## Results for crystals of three elements: density and band gap

Calculations with LAK in VASP 6.6.1 gave the density and band gap of 11 crystals of three elements. These values are collected in the table. The mean atomic mass is not a calculated result. It follows from the formula.

```
crystal                    density (g/cm³)  mean atomic mass (u)  band gap (eV)
WMoN2 (P-6m2)                       12.446                    77          0.000
HgPbSe2 (R-3m)                       8.257                   141          0.175
Nb2CN (P-3m1)                        7.868                    53          0.000
AlAuSe2 (P-3m1)                      7.430                    95          0.282
CdPbS2 (P4/mmm)                      6.377                    96          0.000
CrW3O12 (P4/mmm)                     6.122                    50          0.000
KTaSe3 (cubic perovskite)            5.612                    91          0.000
ScInO3 (R3c)                         5.469                    42          3.543
Ga3InP4 (P-43m)                      4.145                    56          1.873
KCdCl3 (cubic perovskite)            2.993                    52          2.969
K2CdH4 (I4/mmm)                      2.752                    28          1.940
```

WMoN2 has the highest density in the table, at 12.446 g/cm³. K2CdH4 has the lowest, at 2.752 g/cm³. In most pairs of crystals, the one with the larger band gap has the lower density. Check HgPbSe2 and CdPbS2 for yourself. HgPbSe2 has the larger band gap (0.175 eV, against 0.000 eV for CdPbS2), yet its density (8.257 g/cm³) is higher than that of CdPbS2 (6.377 g/cm³). The mean density is 3.786 g/cm³ for the 3 crystals that contain potassium. It is 7.264 g/cm³ for the remaining ones.